What follows is a table of density and basal-plane product of resistivity and mean free path for 9 crystals that contain tantalum, computed with PBE in GPAW.

| crystal | density (g/cm³) | basal-plane product of resistivity and mean free path (×10⁻¹⁶ Ω m²) |
|---|---|---|
| TaWC (P3m1) | 15.73 | 11.778 |
| Ta2C (CdI2 type) | 14.80 | 24.902 |
| HfTaC2 (P-3m1) | 12.70 | 12.651 |
| TaMoN (R3m) | 12.57 | 9.511 |
| TaMoC2 (P-3m1) | 11.22 | 8.715 |
| TaGa2 (P6/mmm) | 10.76 | 14.090 |
| TaNbC2 (P-3m1) | 10.46 | 13.571 |
| TiTaAl2 (I4/mmm) | 7.14 | 10.675 |
| TaSi2C3 (P3m1) | 6.42 | 24.372 |

No clear trend links density to basal-plane product of resistivity and mean free path in this set. Ta2C has the largest basal-plane product of resistivity and mean free path here (24.902 ×10⁻¹⁶ Ω m²), and TaMoC2 the smallest (8.715 ×10⁻¹⁶ Ω m²).